## Calculated band gap on the k-point mesh, volume per atom, maximum atomic spin moment and formation energy of crystals of space group I-42d

The table that follows gathers 10 crystals of space group I-42d together with their band gap on the k-point mesh, volume per atom, maximum atomic spin moment and formation energy. The values are not measured but calculated, with PBE+U as implemented in VASP. Gaps under 0.1 eV are given as zero.

\begin{tabular}{lrrrr}
\hline
crystal & gap on the k-point mesh (eV) & volume per atom (Å³) & max. spin moment of an atom (μB) & formation energy (eV/atom) \\
\hline
MgV2F12 & 3.07 & 15.1 & 0.0 & -3.012 \\
NiSb2F12 & 4.26 & 16.1 & 1.9 & -2.556 \\
NiP2F12 & 4.39 & 12.9 & 1.9 & -2.752 \\
Cs2Mn4O9 & 0.52 & 17.4 & 3.0 & -1.652 \\
K5FeCo2O6 & 1.94 & 18.4 & 4.1 & -1.540 \\
Rb5FeCo2O6 & 1.85 & 20.4 & 4.1 & -1.497 \\
Cs5Mn2FeO6 & 1.10 & 24.4 & 4.4 & -1.601 \\
EuGd2S4 & 1.25 & 22.3 & 6.9 & -2.342 \\
SrGd2Se4 & 1.81 & 25.8 & 6.9 & -2.162 \\
GdGaBi2 & 0.00 & 28.6 & 6.9 & -0.443 \\
\hline
\end{tabular}

By and large, band gap on the k-point mesh and volume per atom run against each other in this table. I note an exception in SrGd2Se4 and Cs2Mn4O9. Although SrGd2Se4 has a larger band gap on the k-point mesh (1.81 eV) than Cs2Mn4O9 (0.52 eV), its volume per atom of 25.8 Å³ is larger than the 17.4 Å³ found for Cs2Mn4O9.